# Table of band gap, lattice parameter c and formation energy for crystals of space group I4_1/a that contain oxygen

All values in the table were calculated with LDA in SIESTA 5.4.2 and give the band gap, lattice parameter c and formation energy of 8 crystals of space group I4_1/a that contain oxygen.

| crystal | band gap (eV) | c (Å) | formation energy (eV/atom) |
|---|---|---|---|
| MoPbO4 | 2.27 | 11.74 | -2.136 |
| SrMoO4 | 3.50 | 11.73 | -2.920 |
| SrWO4 | 4.25 | 11.65 | -3.046 |
| CaMoO4 | 3.15 | 11.05 | -3.036 |
| CaWO4 | 3.91 | 11.00 | -3.158 |
| ZrHfO4 | 4.12 | 10.21 | -3.981 |
| Cu2PtO4 | 0.00 | 10.17 | -0.777 |
| NiCu2O4 | 0.00 | 9.84 | -0.903 |

A larger band gap mostly goes with a lower formation energy. One exception is SrMoO4, whose band gap (3.50 eV) is larger than that of CaMoO4 (3.15 eV) while its formation energy (-2.920 eV/atom) is higher than that of CaMoO4 (-3.036 eV/atom).